We calculated the degree of spin polarisation near the Fermi level and maximum atomic spin moment of 11 crystals of space group P3m1 with PBE. The calculations used FLEUR MaX-R8.1. The table gives the results. Before these calculations, all structures had been relaxed with PBEsol.

| crystal | degree of spin polarisation (%) | max. spin moment of an atom (μB) |
|---|---|---|
| NiCuIr | 11.96 | 0.430 |
| Ni2CuIr3 | 14.09 | 0.715 |
| FeNiSbI | 33.54 | 1.090 |
| In4CoCu3 | 43.90 | 1.325 |
| Co2NiAg | 68.55 | 1.737 |
| MnCrAsP | 6.83 | 2.085 |
| FeCoNi | 62.58 | 2.411 |
| FeNi4Pt | 73.26 | 2.564 |
| MnNiPt | 11.89 | 3.261 |
| Mn2PI | 40.36 | 3.779 |
| Mn2NiSe2S | 30.87 | 3.841 |

The degree of spin polarisation near the Fermi level ranges from 6.83 % for MnCrAsP to 73.26 % for FeNi4Pt. Degree of spin polarisation near the Fermi level and maximum atomic spin moment vary without a clear pattern across the table. NiCuIr and MnNiPt have nearly the same degree of spin polarisation near the Fermi level, 11.96 % and 11.89 %. Their maximum atomic spin moments differ clearly: 0.430 μB and 3.261 μB. On average, the degree of spin polarisation near the Fermi level is 58.34 % for the 3 crystals that contain cobalt. For the rest, it is 27.85 %.